Below are the electron affinity and mean nearest-neighbour distance of 11 single layers that contain selenium. All values come from calculations with PBEsol in the unnamed code.

```
crystal      electron affinity (eV)  mean nearest-neighbour distance (Å)
HfTiSe2S2                      5.49                                2.483
Zr4TeSe3S4                     5.34                                2.601
ZrHf2SeS5                      5.22                                2.544
ZrHf2Se4S2                     5.15                                2.584
HfSe3                          5.07                                2.545
Hf4TeSe3S4                     5.01                                2.584
Bi2Sb4TeSe8                    4.97                                2.832
Bi5SbTe2Se7                    4.96                                2.885
PtSnSe4                        4.64                                2.538
AlGaIn2Se4                     3.84                                2.546
AlInSe2                        3.79                                2.551
```

The mean nearest-neighbour distance ranges from 2.483 Å for HfTiSe2S2 to 2.885 Å for Bi5SbTe2Se7. In this table, the electron affinity and the mean nearest-neighbour distance show no clear relation.